This section reports calculated formation energy, lattice parameter a and net spin moment per atom for 10 crystals of space group Fd-3m that contain boron. All values come from PBE calculations carried out in VASP 6.6.1.

<table>
<tr><th>crystal</th><th>formation energy (eV/atom)</th><th>a (Å)</th><th>net moment per atom (μB)</th></tr>
<tr><td>V4Co2B</td><td>-0.18</td><td>10.98</td><td>0.2</td></tr>
<tr><td>V4Ni2B</td><td>-0.18</td><td>11.02</td><td>0.1</td></tr>
<tr><td>Co3Mo3B</td><td>-0.03</td><td>11.12</td><td>0.4</td></tr>
<tr><td>Zn6Cr6B</td><td>0.20</td><td>11.17</td><td>0.0</td></tr>
<tr><td>Mn2FeMo3B</td><td>-0.05</td><td>11.18</td><td>0.3</td></tr>
<tr><td>V3Ru2MoB</td><td>-0.07</td><td>11.46</td><td>0.0</td></tr>
<tr><td>Ta4Co2B</td><td>-0.28</td><td>11.76</td><td>0.2</td></tr>
<tr><td>Nb4Co2B</td><td>-0.18</td><td>11.81</td><td>0.2</td></tr>
<tr><td>Mg8Fe4B</td><td>0.17</td><td>12.17</td><td>0.6</td></tr>
<tr><td>Hf4Fe2B</td><td>-0.20</td><td>12.31</td><td>0.2</td></tr>
</table>

No clear relationship between the lattice parameter a and the net spin moment per atom emerges from this table. The largest lattice parameter a in the table belongs to Hf4Fe2B (12.31 Å). The smallest lattice parameter a belongs to V4Co2B (10.98 Å). Comparing Zn6Cr6B with Mn2FeMo3B shows that similar lattice parameters a (11.17 Å, 11.18 Å) can coexist with quite different net spin moments per atom (0.0 μB, 0.3 μB). Splitting the table, the 3 entries that contain iron average 11.89 Å in lattice parameter a, compared with 11.33 Å for the others.